Here you find calculated lattice parameter a and band gap for 7 crystals of space group I-43m. The method is r2SCAN, and the program is VASP.

<table>
<tr><th>crystal</th><th>a (Å)</th><th>band gap (eV)</th></tr>
<tr><td>TaTl3O4</td><td>6.87</td><td>2.84</td></tr>
<tr><td>TaTl3S4</td><td>7.74</td><td>2.87</td></tr>
<tr><td>GaIn3P4</td><td>6.84</td><td>0.00</td></tr>
<tr><td>Na3TaS4</td><td>7.14</td><td>2.54</td></tr>
<tr><td>TaTl3Se4</td><td>7.98</td><td>2.57</td></tr>
<tr><td>Li3NbO4</td><td>8.39</td><td>4.46</td></tr>
<tr><td>Li3SbS4</td><td>6.84</td><td>2.32</td></tr>
</table>

As a rule, a larger band gap comes with a larger lattice parameter a. There may be exceptions. Not all crystals follow it. TaTl3O4 has a larger band gap than Na3TaS4, 2.84 eV versus 2.54 eV. Its lattice parameter a, however, is smaller: 6.87 Å versus 7.14 Å. The band gap spans from 0.00 eV for GaIn3P4 to 4.46 eV for Li3NbO4.